Point defects in crystals that contain nitrogen: substitution energy, change in volume per atom and distance to the site's neighbours

The table lists the substitution energy, change in volume per atom and distance to the site's neighbours of 10 point defects in crystals that contain nitrogen, calculated with PBEsol in the unnamed plane-wave code.

```
crystal  crystal structure                      defect  substitution energy (eV)  change in volume (%)  mean distance to neighbours (Å)
TaN                WC type  As-doped, cell of 36 atoms                       5.3                 3.493                             2.37
Sc2InN3              P-3m1  Mg-doped, cell of 48 atoms                      -1.3                -0.708                             2.29
TaNb4N5              P-6m2  Mo-doped, cell of 40 atoms                       1.2                -0.374                             2.20
WN                 WC type  Rh-doped, cell of 36 atoms                       0.0                 0.444                             2.34
ZrTiN2                P2/m   O-doped, cell of 32 atoms                      -1.6                 0.110                             2.29
Al2InN3                 Cm   C-doped, cell of 36 atoms                       4.3                 0.730                             2.01
HfMoN2               P-6m2  Mn-doped, cell of 36 atoms                      -0.2                 0.074                             2.24
Hf3CN2                Immm  Cl-doped, cell of 30 atoms                       3.0                 2.591                             2.50
YN               rock salt  Sr-doped, cell of 54 atoms                       3.5                 0.824                             2.55
CdCN2                 R-3m  Al-doped, cell of 64 atoms                       2.5                 1.418                             1.72
```

No crystal in the table exceeds the change in volume per atom of As-doped TaN, 3.493 %, and none falls below that of Mg-doped Sc2InN3, -0.708 %. Substitution energy and change in volume per atom mostly change together, with higher substitution energies going along with larger changes in volume per atom. Compare Mo-doped TaNb4N5 and O-doped ZrTiN2. With 1.2 eV, the substitution energy of Mo-doped TaNb4N5 is higher than the -1.6 eV of O-doped ZrTiN2, yet its change in volume per atom, -0.374 %, is smaller than 0.110 %. Only neutral defects are considered, and the reference for exchanged atoms is the pure elements.